The table below gives the calculated density and mean nearest-neighbour distance of 12 crystals of two elements, obtained with r2SCAN in VASP 6.6.1. The mean atomic mass is listed for reference. It was not computed. It is fixed by the formula.

| crystal | density (g/cm³) | mean atomic mass (u) | mean nearest-neighbour distance (Å) |
|---|---|---|---|
| SiGe (R3) | 4.308 | 50.4 | 2.41 |
| ScCl3 (ReO3 type) | 2.050 | 37.8 | 2.48 |
| Si5C (P-3m1) | 2.362 | 25.4 | 2.16 |
| SrSi2 (P4_132) | 3.408 | 47.9 | 2.68 |
| Ta3Ge (Cu3Au type) | 14.899 | 153.9 | 2.89 |
| Al5Co2 (P6_3/mmc) | 4.462 | 36.1 | 2.37 |
| GeSn3 (I-42d) | 7.016 | 107.2 | 2.89 |
| NdO (rock salt) | 8.456 | 80.1 | 2.51 |
| Cd3Pb (Cu3Au type) | 9.195 | 136.1 | 3.26 |
| KI (Cmcm) | 3.276 | 83.0 | 3.52 |
| CaSe (P6_3/mmc) | 3.089 | 59.5 | 2.89 |
| LaAg3 (Fm-3m) | 8.443 | 115.6 | 3.09 |

Which crystal has the largest mean nearest-neighbour distance? It is KI, at 3.52 Å. The smallest belongs to Si5C, at 2.16 Å. There is a trend here. As the mean nearest-neighbour distance goes up, the mean atomic mass tends to go up too. Expect some exceptions. The trend does not hold for every pair. Compare KI with Ta3Ge. The mean nearest-neighbour distance of KI is 3.52 Å, that of Ta3Ge is 2.89 Å. But the mean atomic mass of KI is lower, at 83.0 u against 153.9 u.